## Crystals that contain oxygen: calculated c/a ratio, shortest interatomic distance and band gap

The table below lists the c/a ratio, shortest interatomic distance and band gap of 8 crystals that contain oxygen, all calculated with r2SCAN in the unnamed code.

```
crystal    structure    c/a  shortest distance (Å)  band gap (eV)
V2O3        corundum  2.816                  1.969           0.00
LiTaO3           R3c  2.687                  1.910           4.36
TiO2         anatase  2.537                  1.933           2.53
RbScS2O8       P-3m1  1.517                  1.446           4.75
HfO2        P4_2/nmc  1.455                  2.059           5.27
ZrO2        P4_2/nmc  1.452                  2.074           4.60
Sr2ZnMoO6       I4/m  1.442                  1.912           2.51
VO2           rutile  0.623                  1.909           0.00
```

A similar shortest interatomic distance does not guarantee a similar band gap. For LiTaO3 and VO2 the shortest interatomic distance is 1.910 Å and 1.909 Å, but the band gap is 4.36 eV and 0.00 eV. The band gap does not follow the shortest interatomic distance in any obvious way here.